The table holds band gap, ionisation energy and electron affinity for 6 films that contain gold. The values come from r2SCAN calculations run in the unnamed code. The crystal structures were relaxed beforehand with PBE.

```
crystal	crystal structure	film	band gap (eV)	ionisation energy (eV)	electron affinity (eV)
K6Au6Ge3Se8S4(010)	–	10 Å, S at the surface	1.83	5.336	3.506
K2Au2GeSe4(010)	Fddd	10.5 Å	1.74	5.331	3.594
K6Au6Ge3Te4Se8(010)	–	10 Å, Te at the surface	1.56	5.254	3.697
AuGe2SbTe5(11-20)	P3m1	8.6 Å	0.46	4.832	4.370
Au4N3F3(100)	C2	9.0 Å	0.36	6.178	5.823
BaAu2PbO4(010)	C2/m	7.6 Å	0.33	5.007	4.673
```

The tendency is clear but not strict: a larger electron affinity usually means a smaller band gap. An exception: Au4N3F3(100), with electron affinity 5.823 eV, has a band gap of 0.36 eV, while BaAu2PbO4(010), with electron affinity 4.673 eV, has 0.33 eV. So Au4N3F3(100) has the larger electron affinity, but its band gap is larger. The 3 crystals that contain potassium have a mean electron affinity of 3.599 eV, the others one of 4.955 eV.